Results for films with (010) faces, mean nearest-neighbour distance, density of states near the Fermi level, work function and surface energy

Here are calculated values for 12 films with (010) faces, covering mean nearest-neighbour distance, density of states near the Fermi level, work function and surface energy, obtained with PBE using the unnamed code.

```
crystal         crystal structure    film  mean nearest-neighbour distance (Å)  DOS within 0.2 eV of the Fermi level (states/eV per atom)  work function (eV)  surface energy (J/m²)
HfWO4(010)                 Pmn2_1   9.8 Å                               1.9739                                                      0.348                 5.1                    1.0
W3Mo(010)                    Cmmm   9.0 Å                               2.6851                                                      0.793                 4.7                    3.1
Ga3Pd7(010)                  C2/m   4.1 Å                               2.5271                                                      0.471                 4.7                    1.3
W2MoSi6(010)                 Fmmm   3.9 Å                               2.5160                                                      1.124                 4.5                    2.3
TiAl6Mo(010)                 C2/m   5.7 Å                               2.6638                                                      0.638                 4.4                    1.8
TiAl4W(010)                  Amm2   9.6 Å                               2.6921                                                      0.665                 4.3                    1.7
TiAl2(010)                   Cmmm  18.2 Å                               2.7302                                                      0.469                 4.3                    1.6
In2Ni3Bi2(010)               C2/m  10.4 Å                               2.6210                                                      0.576                 4.2                    0.8
TiNiGe2(010)               Pmn2_1  11.8 Å                               2.4884                                                      0.582                 4.0                    1.1
ZrHfN2(010)                  C2/m   7.9 Å                               2.1722                                                      0.586                 3.9                    2.5
BaPd2BiSb(010)               Pmm2  17.1 Å                               2.8666                                                      0.566                 3.7                    0.6
Zr3TiN2(010)                 Amm2   7.7 Å                               2.1701                                                      0.911                 3.3                    2.1
```

As a rough rule in this table, the surface energy is higher for crystals whose density of states near the Fermi level is higher, although not every pair follows it. One pair that goes against the trend is In2Ni3Bi2(010) and TiAl2(010). The density of states near the Fermi level is 0.576 states/eV per atom for In2Ni3Bi2(010) and 0.469 states/eV per atom for TiAl2(010), while the surface energy is 0.8 J/m² and 1.6 J/m², so the surface energy of In2Ni3Bi2(010) is lower despite its higher density of states near the Fermi level. The density of states near the Fermi level is highest for W2MoSi6(010), at 1.124 states/eV per atom, and lowest for HfWO4(010), at 0.348 states/eV per atom. For In2Ni3Bi2(010) and ZrHfN2(010) the density of states near the Fermi level is practically the same (0.576 states/eV per atom and 0.586 states/eV per atom), whereas the surface energy comes out at 0.8 J/m² and 2.5 J/m² respectively. Splitting the table, the 3 crystals that contain molybdenum come to a mean density of states near the Fermi level of 0.852 states/eV per atom, and the others to 0.575 states/eV per atom.